The table below lists the mean nearest-neighbour distance and minimum direct gap of 11 films with (110) faces, all calculated with r2SCAN in GPAW.

```
crystal       crystal structure                     film  mean nearest-neighbour distance (Å)  minimum direct gap (eV)
SrCaTe2(110)             P4/mmm                    9.7 Å                               3.2206                    2.281
SrCaPCl(110)             P4/mmm                   12.1 Å                               2.8787                    1.069
HgSe(110)           zinc blende                    8.7 Å                               2.6049                    0.872
GaAs(110)           zinc blende                   22.0 Å                               2.4488                    1.237
AlAs(110)                     –  14 Å, As at the surface                               2.4425                    1.724
Ga2GeS(110)               I-42d                    7.9 Å                               2.4001                    1.407
LiCl(110)             rock salt                    3.6 Å                               2.3081                    5.970
AlP(110)            zinc blende                    3.9 Å                               2.2828                    2.902
HfO2(110)              P4_2/mnm                    6.9 Å                               1.9904                    4.503
AlN(110)            zinc blende                   10.8 Å                               1.8531                    3.411
SrC2(110)                I4/mmm                    8.7 Å                               1.7622                    2.582
```

On the whole, the minimum direct gap and the mean nearest-neighbour distance move in opposite directions: where the minimum direct gap is larger, the mean nearest-neighbour distance is usually smaller. One exception is LiCl(110). Its minimum direct gap of 5.970 eV is larger than the 2.582 eV of SrC2(110), but its mean nearest-neighbour distance, at 2.3081 Å, is larger than that of SrC2(110), at 1.7622 Å. No crystal here exceeds SrCaTe2(110) in mean nearest-neighbour distance, which reaches 3.2206 Å, and none falls below SrC2(110), at 1.7622 Å.